We calculated the surface energy, mean nearest-neighbour distance, electron affinity and ionisation energy of 9 films that contain zinc with r2SCAN. The runs were done in the unnamed plane-wave code. The table below collects the results.

```
crystal           crystal structure    film  surface energy (J/m²)  mean nearest-neighbour distance (Å)  electron affinity (eV)  ionisation energy (eV)
K4ZnP2(11-20)                  R-3m  14.2 Å                  0.349                                2.779                     2.0                     2.8
ZnSiO3(11-20)                   R-3   4.8 Å                  1.300                                1.758                     3.8                     7.2
MgZnSe2(11-20)                 P3m1  10.4 Å                  0.422                                2.450                     3.4                     6.2
ZnCdO2(110)                  P4/mmm   4.6 Å                  0.649                                2.135                     4.3                     4.8
TiZnO3(10-11)                   R-3   4.2 Å                  0.849                                1.881                     3.2                     6.5
ZnS(110)                zinc blende  15.4 Å                  0.551                                2.299                     3.5                     6.3
Mg2Zn2CdTe5(010)               Imm2   4.4 Å                  0.279                                2.653                     3.2                     5.8
ZnCd2Se2S(100)                I-4m2   6.3 Å                  0.442                                2.472                     3.9                     5.9
SrCaZn4P4(010)                 C2/m   4.0 Å                  0.748                                2.452                     2.5                     4.4
```

The surface energy reaches its maximum of 1.300 J/m² for ZnSiO3(11-20). Its minimum, 0.279 J/m², belongs to Mg2Zn2CdTe5(010). In most cases, the crystals with a higher surface energy have a smaller mean nearest-neighbour distance. Compare SrCaZn4P4(010) with ZnS(110). The surface energy is higher for SrCaZn4P4(010) (0.748 J/m² against 0.551 J/m²). The mean nearest-neighbour distance is larger for SrCaZn4P4(010) (2.452 Å against 2.299 Å). The mean surface energy is 0.933 J/m² over the 3 crystals that contain oxygen. It is 0.465 J/m² over the remaining crystals.